Crystals that contain tellurium, calculated volume per atom and density

Values of volume per atom and density for 11 crystals that contain tellurium follow. They were calculated with PBEsol in Quantum ESPRESSO.

```
crystal       structure  volume per atom (Å³)  density (g/cm³)
Zn3Hg3Te4Se2         Cm                 29.22            6.944
Zn3Te2S            P3m1                 24.94            5.365
Mg3BeTe4          P-43m                 30.23            4.068
Hg3Te2Se           P3m1                 32.77            7.904
CdSnTeSe           P4mm                 26.68            6.810
Cs2KTeH          P4/mmm                 36.15            3.983
Sn3Te2Se          P-3m1                 29.40            6.498
Mg5HgTe4Se2        P3m1                 31.06            4.413
MgHgTe2           P-4m2                 34.02            5.858
Zn3Cd3Te5S         P3m1                 29.46            5.653
CdPbTe2             R3m                 39.67            6.016
```

CdPbTe2 has the largest volume per atom (39.67 Å³), Zn3Te2S the smallest volume per atom (24.94 Å³). Density and volume per atom show no clear relation in this table.

Density is the mean atomic mass divided by the volume per atom. With mass in u and volume in Å³, the quotient times 1.6605 gives g/cm³. The 3 crystals that contain zinc have a mean volume per atom of 27.87 Å³, the others one of 32.50 Å³.